This section reports the band gaps of 11 crystals that contain oxygen. The values were calculated with CP2K 2026.2, using PBE+D3. Prior to these calculations, the structures had been relaxed using PBE. Mean atomic masses were derived from the formulas and are not outputs of the calculations.

| crystal | mean atomic mass (u) | band gap (eV) |
|---|---|---|
| Al2O3 (R-3c) | 20 | 5.8 |
| Al3GaO6 (R32) | 25 | 4.5 |
| ZnAgP2HO7 (P-1) | 29 | 2.6 |
| MgZnO2 (Pmn2_1) | 30 | 1.7 |
| RbNa3O2 (P6/mmm) | 31 | 0.0 |
| MgSnO2 (P4/nmm) | 44 | 1.9 |
| In2Ge2O7 (Fd-3m) | 44 | 1.0 |
| GaInO3 (R3c) | 47 | 1.4 |
| Na2BiSbO4 (C2) | 55 | 1.2 |
| CdSnO3 (C2/m) | 56 | 0.3 |
| KAuO2 (Cmcm) | 67 | 1.4 |

In general, the mean atomic mass is lower where the band gap is larger. Compare KAuO2 and RbNa3O2: the band gap is larger for KAuO2 (1.4 eV against 0.0 eV), whereas the mean atomic mass of KAuO2 is higher (67 u against 31 u). This does not follow the tendency. Of the crystals listed, Al2O3 has the largest band gap, 5.8 eV, and RbNa3O2 has the smallest band gap, 0.0 eV.